## Computed transverse speed of sound and formation energy of selected crystals that contain rubidium

For 12 crystals that contain rubidium, we calculated the transverse speed of sound and formation energy with SevenNet-l3i5+D3(BJ), using SevenNet, and collect the results in the following table.

```
crystal      structure  transverse speed of sound (km/s)  formation energy (eV/atom)
RbNaTa2O6       P4/mmm                              3.78                       -2.66
RbHf2AlO6       P4/mmm                              3.56                       -2.96
RbHf2AlSO5        Pmmm                              3.41                       -2.55
RbHf2AlS4O2       Cmmm                              2.90                       -1.86
RbHf2AlS6       P4/mmm                              2.69                       -1.34
RbHf2AlS5O        Amm2                              2.66                       -1.64
CsRbCl2         P4/mmm                              1.70                       -2.08
Rb3Cr2Cl9     P6_3/mmc                              1.54                       -1.69
Rb3Mo2Cl9     P6_3/mmc                              1.38                       -1.53
Rb3W2Cl9      P6_3/mmc                              1.24                       -1.45
Cs3RbO2           R-3m                              1.02                       -1.08
Cs3Rb5O4            Cm                              1.00                       -1.05
```

At the two ends of the range in transverse speed of sound are RbNaTa2O6, with 3.78 km/s, and Cs3Rb5O4, with 1.00 km/s. Looking down the table, one sees that the formation energy mostly runs opposite to the transverse speed of sound: crystals with a higher transverse speed of sound usually have a lower formation energy. The trend does not hold for RbHf2AlS6 and Rb3Cr2Cl9. Although RbHf2AlS6 has the higher transverse speed of sound of the two (2.69 km/s against 1.54 km/s), its formation energy is higher than that of Rb3Cr2Cl9 (-1.34 eV/atom against -1.69 eV/atom). Averaged over the 5 crystals that contain aluminium, the transverse speed of sound is 3.04 km/s. For the others, the mean is 1.67 km/s. The transverse speed of sound decreases at each step of the series Rb3Cr2Cl9 1.54 km/s, Rb3Mo2Cl9 1.38 km/s, Rb3W2Cl9 1.24 km/s, in which one element moves down its group while the rest stays the same.